Listed here are 6 crystals of space group P6_3mc that contain nitrogen with their band gap, mean nearest-neighbour distance and density, calculated with PBE in the unnamed plane-wave code.

| crystal | band gap (eV) | mean nearest-neighbour distance (Å) | density (g/cm³) |
|---|---|---|---|
| Ga2InN3 | 0.47 | 1.993 | 6.23 |
| AlIn2N3 | 0.40 | 2.035 | 5.82 |
| AlGa2N3 | 2.32 | 1.935 | 5.07 |
| ScGa2N3 | 2.08 | 1.993 | 4.93 |
| Ti2AlN3 | 0.00 | 1.946 | 3.89 |
| AlB3N4 | 5.03 | 1.625 | 3.39 |

The mean nearest-neighbour distance is largest for AlIn2N3 and smallest for AlB3N4. There is a tendency for the density to increase with the mean nearest-neighbour distance. Compare AlIn2N3 and Ga2InN3. The mean nearest-neighbour distance is 2.035 Å for AlIn2N3 and 1.993 Å for Ga2InN3. The density of AlIn2N3, 5.82 g/cm³, is nevertheless lower than that of Ga2InN3, 6.23 g/cm³.